Using GPAW 26.7.0 with PBEsol, I obtained the densities of states near the Fermi level of 16 crystals of space group P4/mmm that contain ruthenium, listed in the table below. The mean atomic mass in the table is not a result of the calculations but follows directly from the chemical formula.

```
crystal      mean atomic mass (u)  DOS within 0.2 eV of the Fermi level (states/eV per atom)
Sr2RuBiO6                   58.13                                                      0.336
Al2Ru                       51.68                                                      0.360
NbAl2Ru3                    75.01                                                      0.411
Sc2AlRuO6                   31.40                                                      0.528
Ti2Ta2NbRu5                105.59                                                      0.625
CoRuSn4                    105.81                                                      0.723
TiInRu2                     91.21                                                      0.727
TiRu2Mo                     86.49                                                      0.753
YVRu2                       85.50                                                      0.760
SrTiRu2O6                   43.36                                                      0.808
Nb2CuRu                     87.61                                                      0.811
Nb2FeRu                     85.68                                                      0.842
Ta3Ru2                     149.00                                                      0.962
TiIrRu2                    110.56                                                      1.110
GaAuRu2                    117.21                                                      1.206
PtRu                       148.07                                                      1.353
```

Of the crystals in the table, PtRu has the highest density of states near the Fermi level (1.353 states/eV per atom) and Sr2RuBiO6 the lowest (0.336 states/eV per atom). Crystals with a higher density of states near the Fermi level tend to have a higher mean atomic mass as well, although the trend is not without exceptions. The tendency does not hold for SrTiRu2O6 and Ti2Ta2NbRu5. The density of states near the Fermi level of SrTiRu2O6 is higher (0.808 states/eV per atom, against 0.625 states/eV per atom for Ti2Ta2NbRu5). Its mean atomic mass is lower (43.36 u, against 105.59 u). Averaged over the 3 crystals that contain aluminium, the density of states near the Fermi level is 0.433 states/eV per atom. For the remaining crystals, the mean is 0.847 states/eV per atom.